## Surface energy and mean nearest-neighbour distance of films with (11-20) faces

The table lists the surface energy and mean nearest-neighbour distance of 11 films with (11-20) faces, calculated with MACE-MPA-0 in MACE.

<table>
<tr><th>crystal</th><th>crystal structure</th><th>film</th><th>surface energy (J/m²)</th><th>mean nearest-neighbour distance (Å)</th></tr>
<tr><td>Al5In2(11-20)</td><td>R-3m</td><td>4.6 Å</td><td>0.567</td><td>2.847</td></tr>
<tr><td>V6Mo(11-20)</td><td>R-3</td><td>5.6 Å</td><td>2.898</td><td>2.461</td></tr>
<tr><td>Ge2TeSe(11-20)</td><td>R3m</td><td>8.2 Å</td><td>0.184</td><td>2.659</td></tr>
<tr><td>Fe5Ni(11-20)</td><td>R-3m</td><td>7.8 Å</td><td>0.634</td><td>2.331</td></tr>
<tr><td>IrRu(11-20)</td><td>WC type</td><td>9.6 Å</td><td>3.150</td><td>2.637</td></tr>
<tr><td>CdSnP2(11-20)</td><td>R3m</td><td>6.2 Å</td><td>0.458</td><td>2.540</td></tr>
<tr><td>AlGaHgO4(11-20)</td><td>R3m</td><td>7.8 Å</td><td>0.086</td><td>1.889</td></tr>
<tr><td>LaYS3(11-20)</td><td>P3m1</td><td>6.7 Å</td><td>0.683</td><td>2.663</td></tr>
<tr><td>ScZnAlO4(11-20)</td><td>R3m</td><td>8.1 Å</td><td>0.407</td><td>1.923</td></tr>
<tr><td>CoCuSbAs(11-20)</td><td>P3m1</td><td>5.7 Å</td><td>0.791</td><td>2.385</td></tr>
<tr><td>YScAlN3(11-20)</td><td>P3m1</td><td>7.9 Å</td><td>1.880</td><td>2.076</td></tr>
</table>

The surface energy showed no clear dependence on mean nearest-neighbour distance across the table. Of all entries, the mean nearest-neighbour distance of Al5In2(11-20) was largest (2.847 Å), and that of AlGaHgO4(11-20) was smallest (1.889 Å). The mean nearest-neighbour distance of IrRu(11-20) (2.637 Å) was close to that of LaYS3(11-20) (2.663 Å). Their surface energy, however, was clearly different, at 3.150 J/m² and 0.683 J/m².